## Point defects in crystals that contain bismuth and their calculated distance to the site's neighbours and change in volume per atom

PBEsol calculations with GPAW were performed for 9 point defects in crystals that contain bismuth, and the resulting distance to the site's neighbours and change in volume per atom are given in the table.

```
crystal	crystal structure	defect	mean distance to neighbours (Å)	change in volume (%)
AlInBiAs	R3m	25% Se	2.674	-1.8
Mg4GaBi	R-3m	Ag-doped, cell of 24 atoms	3.025	-0.9
Lu2AgIrBi2	R3m	Pt-doped, cell of 24 atoms	2.861	-0.8
CuBiTeO	P4/nmm	Pt-doped, cell of 32 atoms	2.730	0.6
KBi2	cubic Laves	Cs-doped, cell of 24 atoms	3.969	0.9
Bi2Sb2Te3Se3	C2/m	I-doped, cell of 30 atoms	3.185	2.5
LuNiBi	half-Heusler	12.5% Au	2.853	2.6
Cs2AgBiF6	Fm-3m	Pb-doped, cell of 40 atoms	2.414	3.4
Li3Bi	Fm-3m	8.33% In	3.069	8.6
```

No clear relation between distance to the site's neighbours and change in volume per atom is apparent in this set. The upper end of the change in volume per atom range is occupied by Li3Bi with 8.33% In (8.6 %) and the lower end by AlInBiAs with 25% Se (−1.8 %).